Here we have 12 crystals that contain indium, and for each one the table lists the density of states near the Fermi level, formation energy and volume per atom, which we calculated with optB88-vdW in VASP.

| crystal | structure | DOS within 0.2 eV of the Fermi level (states/eV per atom) | formation energy (eV/atom) | volume per atom (Å³) |
|---|---|---|---|---|
| In2GeTe4 | R3m | 0.24 | -0.22 | 31.0 |
| Th2In | I4/mcm | 1.08 | -0.20 | 30.7 |
| TaInSe4 | P-6m2 | 0.81 | -0.42 | 24.3 |
| InAuPd2Sn | P3m1 | 0.45 | -0.36 | 20.0 |
| In3Ni2Ag | Cmmm | 0.51 | -0.09 | 19.3 |
| Nb3In | P4/mmm | 0.67 | -0.01 | 19.1 |
| Ti3In | P4/mmm | 1.76 | -0.08 | 18.1 |
| In3Ni2Cu | Cmmm | 0.47 | -0.13 | 18.0 |
| In3CoNi2 | Cmmm | 0.61 | -0.10 | 17.5 |
| InMo3 | P4/mmm | 0.68 | 0.28 | 17.2 |
| InCuPd2 | P3m1 | 0.48 | -0.01 | 16.4 |
| MnInFeCo | F-43m | 1.37 | 0.21 | 13.5 |

Among these crystals, In2GeTe4 has the largest volume per atom, 31.0 Å³, while MnInFeCo has the smallest, 13.5 Å³. There's a tendency here in the other direction. Where the volume per atom is larger, the formation energy is usually lower.

If you compare Nb3In with In3CoNi2, it goes against the trend. Nb3In has the larger volume per atom (19.1 Å³ against 17.5 Å³), and still its formation energy (-0.01 eV/atom) is higher than that of In3CoNi2 (-0.10 eV/atom). Going by the trend, In2GeTe4 has the larger volume per atom, 31.0 Å³ against 24.3 Å³ for TaInSe4, so one would expect the usual ordering in formation energy. It does not hold here either, since -0.22 eV/atom for In2GeTe4 is higher than -0.42 eV/atom for TaInSe4. If you look at In3CoNi2 and InMo3, the volume per atom is close, 17.5 Å³ versus 17.2 Å³, but the formation energy is -0.10 eV/atom versus 0.28 eV/atom, which is a clear difference.